All values in the table were calculated with SCAN in GPAW 26.7.0 and give the maximum atomic spin moment and gap between filled and empty levels of 6 point defects in crystals that contain germanium. Before the calculations, each structure was relaxed with PBEsol.

| crystal | crystal structure | defect | max. spin moment of an atom (μB) | gap between filled and empty levels (eV) |
|---|---|---|---|---|
| Zr2TiGeO8 | Cm | 12.5% N | 0.286 | 0.9 |
| Si3Ge3N8 | P-6 | 12.5% C | 0.254 | 0.8 |
| Si2GeN4 | Pm | 12.5% C | 0.246 | 0.7 |
| Si5GeN8 | Pm | 20% Al | 0.121 | 0.0 |
| MnGeO3 | R-3 | Bi-doped, cell of 40 atoms | 4.392 | 0.0 |
| ZnCdGe2O6 | R3 | Ge vacancy (site 2 of 2), cell of 39 atoms | 0.377 | 0.0 |

For these crystals, gap between filled and empty levels and maximum atomic spin moment are not clearly related.